# Band gap and ionisation energy in a set of single layers

The table lists the band gap and ionisation energy of 13 single layers, calculated with LAK in VASP.

| crystal | band gap (eV) | ionisation energy (eV) |
|---|---|---|
| SbAsTe2Se | 0.9 | 5.0 |
| W3MoS8 | 1.7 | 5.9 |
| LiIO4 | 3.4 | 9.0 |
| Bi2S3 | 1.7 | 6.8 |
| CoBr2 | 1.8 | 6.9 |
| Bi2Te3 | 1.2 | 5.6 |
| HfS2 | 2.1 | 7.0 |
| GaTe | 1.7 | 5.5 |
| GaP | 2.0 | 5.6 |
| WSe2 | 1.6 | 5.3 |
| Bi2Se3 | 1.4 | 6.3 |
| Pt2SnSe4S2 | 2.1 | 6.4 |
| GeBiSbTe3Se | 1.0 | 5.1 |

Crystals with a higher ionisation energy mostly have a larger band gap as well. Compared with GaP, Bi2S3 has a higher ionisation energy (6.8 eV against 5.6 eV) but a smaller band gap (1.7 eV against 2.0 eV), which runs against the trend. For the 4 crystals that contain tellurium, the mean band gap comes to 1.2 eV. The remaining crystals have a mean of 2.0 eV. LiIO4 has the largest band gap in the table, 3.4 eV, and SbAsTe2Se has the smallest, 0.9 eV.